The table below contains 10 films with (11-20) faces that contain phosphorus, together with their band gap, ionisation energy and surface energy as calculated in CP2K with LDA.

| crystal | crystal structure | film | band gap (eV) | ionisation energy (eV) | surface energy (J/m²) |
|---|---|---|---|---|---|
| GaInP2(11-20) | R3m | 4.0 Å | 0.55 | 5.056 | 0.8 |
| AlGaSbP(11-20) | R3m | 8.2 Å | 0.89 | 5.152 | 0.7 |
| GaInSbP(11-20) | P3m1 | 8.4 Å | 0.93 | 4.985 | 0.3 |
| In2AsP(11-20) | P3m1 | 6.3 Å | 1.03 | 5.483 | 0.7 |
| B2PN(11-20) | R3m | 5.8 Å | 1.06 | 5.518 | 0.5 |
| GaTlAsP(11-20) | R3m | 4.1 Å | 1.19 | 5.303 | 0.5 |
| Ga2SbP(11-20) | P3m1 | 4.1 Å | 1.46 | 5.482 | 0.5 |
| Al2PN(11-20) | P3m1 | 7.0 Å | 1.57 | 5.397 | 0.6 |
| Ga2AsP(11-20) | P3m1 | 3.9 Å | 1.79 | 5.743 | 0.7 |
| AlGaPN(11-20) | R3m | 3.5 Å | 2.56 | 6.059 | 0.6 |

Crystals with a larger band gap tend to have a higher ionisation energy as well. One exception concerns Al2PN(11-20) and B2PN(11-20). The band gap is larger for Al2PN(11-20) (1.57 eV) than for B2PN(11-20) (1.06 eV), while the ionisation energy of Al2PN(11-20), at 5.397 eV, is lower than that of B2PN(11-20), at 5.518 eV. A further exception is GaTlAsP(11-20). Its band gap of 1.19 eV is larger than the 1.03 eV of In2AsP(11-20), yet its ionisation energy, 5.303 eV, is lower than that of In2AsP(11-20) (5.483 eV). Separating the 3 crystals that contain indium from the rest gives a mean ionisation energy of 5.175 eV for the former and 5.522 eV for the latter.